The table below holds 12 crystals of space group Pmma. Its columns give the lattice parameter c, formation energy, maximum atomic spin moment and band gap on the k-point mesh. The values come from calculations with PBE+U in VASP 6.6.1. A gap below 0.1 eV counts as zero.

\begin{tabular}{lrrrr}
\hline
crystal & c (Å) & formation energy (eV/atom) & max. spin moment of an atom (μB) & gap on the k-point mesh (eV) \\
\hline
EuCrC3 & 5.635 & 0.19 & 6.68 & 0.00 \\
EuMgAl3Co & 7.295 & -0.29 & 6.72 & 0.00 \\
Li4EuPt & 7.949 & -0.30 & 6.78 & 0.00 \\
GdIn4Pt & 7.774 & -0.39 & 6.96 & 0.00 \\
GdIn4Rh & 7.428 & -0.39 & 6.97 & 0.00 \\
V2AgO4 & 5.204 & -2.03 & 1.86 & 1.00 \\
RbMn3F10 & 6.995 & -2.79 & 4.13 & 0.00 \\
RbIn2FeF10 & 6.766 & -2.84 & 4.43 & 3.70 \\
CsIn2FeF10 & 6.911 & -2.84 & 4.43 & 3.71 \\
KCrIn2F10 & 6.615 & -2.94 & 2.92 & 3.33 \\
CsV3F10 & 6.734 & -3.20 & 1.90 & 2.23 \\
KSc2CrF10 & 6.578 & -3.77 & 2.91 & 3.56 \\
\hline
\end{tabular}

The largest lattice parameter c in the table is that of Li4EuPt. The smallest is that of V2AgO4. A larger lattice parameter c usually means a larger maximum atomic spin moment in this table. The link is a tendency, not an exact one. RbMn3F10 and EuCrC3 do not fit the tendency. RbMn3F10 has a larger lattice parameter c (6.995 Å, against 5.635 Å for EuCrC3). Its maximum atomic spin moment is smaller all the same (4.13 μB, against 6.68 μB). Li4EuPt and GdIn4Rh give another counterexample. Here Li4EuPt has a larger lattice parameter c than GdIn4Rh, at 7.949 Å versus 7.428 Å. But the maximum atomic spin moment of Li4EuPt is smaller, at 6.78 μB versus 6.97 μB. Split the table into two groups. The 3 crystals that contain chromium average 6.276 Å in lattice parameter c. The rest average 7.006 Å.